### Calculated volume per atom, elastic constant C44 and density for crystals of space group P3m1 that contain nitrogen

For 11 crystals of space group P3m1 that contain nitrogen, the table gives the volume per atom, elastic constant C44 and density as calculated in MACE at the MACE-MPA-0 level.

| crystal | volume per atom (Å³) | C44 (GPa) | density (g/cm³) |
|---|---|---|---|
| HfW5CN5 | 10.402 | 172.77 | 15.7 |
| HfTa2NbN4 | 10.947 | 150.69 | 13.1 |
| ZrHf2Nb3N6 | 11.417 | 149.38 | 9.8 |
| ZrHf2WN4 | 11.414 | 125.10 | 12.5 |
| VCr2WN4 | 8.941 | 97.04 | 9.2 |
| Hf3Al2MoN2 | 14.969 | 89.53 | 9.9 |
| AlGa2BN4 | 9.971 | 77.65 | 4.9 |
| Ti2TaWN4 | 10.042 | 76.62 | 10.7 |
| AlGa2BAs2N2 | 14.904 | 32.74 | 4.9 |
| Al5Ga2BN8 | 10.371 | 31.41 | 4.0 |
| AlInSbN | 22.254 | 24.57 | 5.2 |

- Of all entries, HfW5CN5 has the highest elastic constant C44 (172.77 GPa) and AlInSbN the lowest elastic constant C44 (24.57 GPa).
- There is a tendency for the elastic constant C44 to be higher when the density is higher.
- Ti2TaWN4 and VCr2WN4 go against this tendency. Ti2TaWN4 has the higher density (10.7 g/cm³ against 9.2 g/cm³), yet its elastic constant C44 is lower: 76.62 GPa against 97.04 GPa.
- The 5 crystals that contain hafnium have a mean elastic constant C44 of 137.49 GPa, the others a mean of 56.67 GPa.
- The density hardly separates ZrHf2Nb3N6 (9.8 g/cm³) from Hf3Al2MoN2 (9.9 g/cm³). Their elastic constants C44, 149.38 GPa and 89.53 GPa, are clearly apart.